## Point defects in crystals that contain oxygen with their computed defect formation energy and gap between filled and empty levels

Here you will find 16 point defects in crystals that contain oxygen with their defect formation energy and gap between filled and empty levels, each value calculated using r2SCAN as implemented in the unnamed plane-wave code.

| crystal | crystal structure | defect | defect formation energy (eV) | gap between filled and empty levels (eV) |
|---|---|---|---|---|
| SiO2 | P4_2/mnm | O vacancy, cell of 23 atoms | 2.59 | 4.3 |
| ZnBe5O6 | Cm | Be vacancy (site 5 of 5), cell of 35 atoms | 8.76 | 0.0 |
| Al3GaO6 | R3 | O vacancy (site 1 of 2), cell of 39 atoms | 6.02 | 4.4 |
| SrHfO3 | Pnma | H interstitial, cell of 41 atoms | 3.30 | 0.0 |
| La2Lu2Y2O9 | P3m1 | O vacancy (next to 3 La, 3 Lu and 6 O), cell of 44 atoms | 6.66 | 1.2 |
| HfSn3O8 | C222 | Hf interstitial, cell of 37 atoms | 0.94 | 0.9 |
| SnO2 | P4_2/nmc | Sn interstitial, cell of 25 atoms | 10.12 | 0.0 |
| KPd2O3 | R-3m | O vacancy, cell of 23 atoms | 2.38 | 0.2 |
| NiO | P4_2/mmc | O vacancy, cell of 31 atoms | 3.98 | 0.0 |
| Mg2ZnO3 | P-3m1 | H interstitial, cell of 49 atoms | 3.45 | 0.0 |
| Mg2HfGeO6 | R3 | Mg vacancy (site 2 of 2), cell of 39 atoms | 9.50 | 0.1 |
| Y2CN2O2 | P6_3/mmc | C vacancy, cell of 41 atoms | 3.71 | 1.5 |
| Mg2Zn3CdO6 | P3m1 | Zn-on-Cd antisite, cell of 48 atoms | -0.53 | 2.1 |
| MgZnSn2O6 | R3 | O vacancy (site 1 of 2), cell of 39 atoms | 4.28 | 2.1 |
| NaCoO2 | R-3m | O interstitial, cell of 29 atoms | 2.21 | 1.8 |
| GaInO3 | R32 | H interstitial, cell of 41 atoms | 1.64 | 0.0 |

Within this table, the gap between filled and empty levels and the defect formation energy look unrelated. Only neutral defects are considered, and the energies assume atoms are exchanged with the pure elements.